This entry records mean nearest-neighbour distance, work function and layer spacing for 6 sheets that contain sulfur. None of the values are measured: each comes from an optB88-vdW calculation in CP2K 2026.2.

```
crystal      form  mean nearest-neighbour distance (Å)  work function (eV)  layer spacing (Å)
VWS4     2 layers                                2.378               5.964               6.09
NbS2     3 layers                                2.489               6.363               6.07
TaSnS4   2 layers                                2.481               5.916               5.73
TaS2     4 layers                                2.476               5.262               5.90
TaWS4    2 layers                                2.437               6.099               6.12
ZrSnS4   5 layers                                2.581               6.635               5.80
```

Mean nearest-neighbour distance and layer spacing broadly run against each other here: a larger mean nearest-neighbour distance usually comes with a smaller layer spacing. NbS2 goes against this: its mean nearest-neighbour distance is larger than that of TaSnS4 (2.489 Å against 2.481 Å), yet its layer spacing is larger (6.07 Å against 5.73 Å). For mean nearest-neighbour distance, the extremes are ZrSnS4 at 2.581 Å and VWS4 at 2.378 Å, the former being the largest and the latter the smallest in the set.